Calculated band gap and mean nearest-neighbour distance of 10 crystals that contain selenium (rSCAN, GPAW 26.7.0). The mean atomic mass column comes from the formula alone.

```
crystal   structure  band gap (eV)  mean nearest-neighbour distance (Å)  mean atomic mass (u)
Mg2SeS       P4/mmm            2.8                                2.668                    40
Zn2SeS         P3m1            2.1                                2.358                    60
Cu2Se         Pn-3m            1.9                                2.241                    69
CuBSeS   I2_12_12_1            1.8                                2.067                    46
CuBSeS          P-4            1.8                                2.079                    46
Ga2SeS       Pmn2_1            1.8                                2.363                    63
Cd2TeSe       P-4m2            0.9                                2.713                   108
ZrSe2      fluorite            0.0                                2.846                    83
ZnSe      NiAs type            0.0                                2.663                    72
ZnSe      rock salt            0.0                                2.655                    72
```

As the mean atomic mass rises, the band gap mostly falls. Cu2Se is an exception: its mean atomic mass is higher than that of CuBSeS (I2_12_12_1) (69 u against 46 u), yet its band gap is larger (1.9 eV against 1.8 eV). For the 5 crystals that contain sulfur, the band gap averages 2.1 eV. The remaining crystals average 0.6 eV.